Using VASP with PBE, we computed the gap between filled and empty levels and maximum atomic spin moment of 10 point defects in crystals that contain magnesium. The table summarizes the results.

\begin{tabular}{lrrrr}
\hline
crystal & crystal structure & defect & gap between filled and empty levels (eV) & max. spin moment of an atom (μB) \\
\hline
MgNi2O4 & I4\_1/a & Ga-doped, cell of 28 atoms & 0.00 & 0.88 \\
MgZn4CdO6 & Cm & Zn vacancy (site 3 of 4), cell of 35 atoms & 0.00 & 0.26 \\
MgZn2O3 & Cmc2\_1 & 4.17\% N & 0.23 & 0.43 \\
Mg2As2O7 & C2/m & H interstitial, cell of 34 atoms & 1.33 & 0.31 \\
Mg2Se3C2O3 & C2 & F-doped, cell of 30 atoms & 0.71 & 0.40 \\
MgGeO3 & C2/c & 25\% Li & 0.31 & 0.35 \\
Mg2CdO3 & I-4m2 & 10\% Cu & 0.29 & 0.58 \\
Mg4SiGeO8 & P3m1 & Mg vacancy (site 2 of 2), cell of 27 atoms & 0.00 & 0.30 \\
Mg2SnO4 & Imma & Cu-doped, cell of 28 atoms & 0.00 & 0.60 \\
Mg2ZnO3 & P-3m1 & Mg vacancy, cell of 23 atoms & 0.00 & 0.24 \\
\hline
\end{tabular}

For these crystals, knowing the gap between filled and empty levels says little about the maximum atomic spin moment.